## Band gap and mean nearest-neighbour distance of crystals of space group P31m

Using VASP 6.6.1 at the PBEsol level, we obtain the band gap and mean nearest-neighbour distance for 7 crystals of space group P31m. The table below summarizes them.

```
crystal      band gap (eV)  mean nearest-neighbour distance (Å)
Sr3Zn6Sb5As           0.00                               2.7351
K3As5O9               2.93                               1.9136
Pt3TeSe5              0.00                               2.5364
TiOsSb                0.00                               2.5476
Sc2Ga3InN6            1.91                               1.9858
Zn3Hg3TeSe5           0.00                               2.5177
ScAl3In2N6            2.14                               1.9483
```

The table shows a general tendency for the band gap to drop as the mean nearest-neighbour distance grows. Sr3Zn6Sb5As shows the largest mean nearest-neighbour distance in the table (2.7351 Å), while K3As5O9 shows the smallest (1.9136 Å).

The calculations say nothing about whether all of these crystals can be made. Some of them are purely hypothetical.